The table lists band gaps for 15 crystals of three elements, calculated with HSE06@PBE in GPAW. Before the calculations, each structure was relaxed with PBEsol. The mean atomic mass is not a calculated result but follows from the formula.

```
crystal   structure  band gap (eV)  mean atomic mass (u)
In3P2N       Cmc2_1            1.0                 70.07
Ba2GeTe3      P-3m1            1.0                121.68
GaB2P3        I-4m2            1.2                 30.71
ZrHf3S8       P-42m            1.9                 73.60
La2TeS2      I4/mmm            2.0                 93.91
Al3As2P          Cm            2.1                 43.63
CsAu3Se2      P-3m1            2.1                146.96
B3PN2         I-4m2            2.2                 15.24
Ca2In2O5       Ima2            2.4                 43.31
CdZnS2           Pm            2.4                 60.48
Mg2SeS          R3m            3.7                 39.91
GaAlN2         Ima2            4.1                 31.18
La5YO9           Cm            5.6                 61.83
Cs3BrCl2      P-6m2            5.7                 91.59
Cs2ClF       P4/mbm            6.3                 80.07
```

There is no evident relation between the band gap and the mean atomic mass among the crystals listed. The 3 crystals that contain caesium have a mean band gap of 4.7 eV, the others one of 2.5 eV.